We calculate the shear modulus and mean nearest-neighbour distance of 7 crystals that contain gallium with PBE, using VASP 6.6.1, and collect the results in the table below.

```
crystal     structure  shear modulus (GPa)  mean nearest-neighbour distance (Å)
AlGaIn2As4      P-4m2                 30.7                                 2.55
GaB3P4          P-43m                110.6                                 2.06
Al2Ga2AsP3       Pmm2                 46.7                                 2.39
GaInS2         P4/mmm                 23.6                                 2.74
ScGaInN3        P-3m1                 96.6                                 2.23
GaTlTe2        I4/mcm                 11.6                                 2.88
Sc2AlGaN4         P-1                131.8                                 2.12
```

GaTlTe2 gives the largest mean nearest-neighbour distance, 2.88 Å. At the other end, GaB3P4 gives 2.06 Å. In most cases a larger mean nearest-neighbour distance comes with a lower shear modulus. A comparison of Sc2AlGaN4 and GaB3P4 runs against this tendency. Sc2AlGaN4 has the larger mean nearest-neighbour distance of the two (2.12 Å against 2.06 Å), while its shear modulus (131.8 GPa) is higher than that of GaB3P4 (110.6 GPa).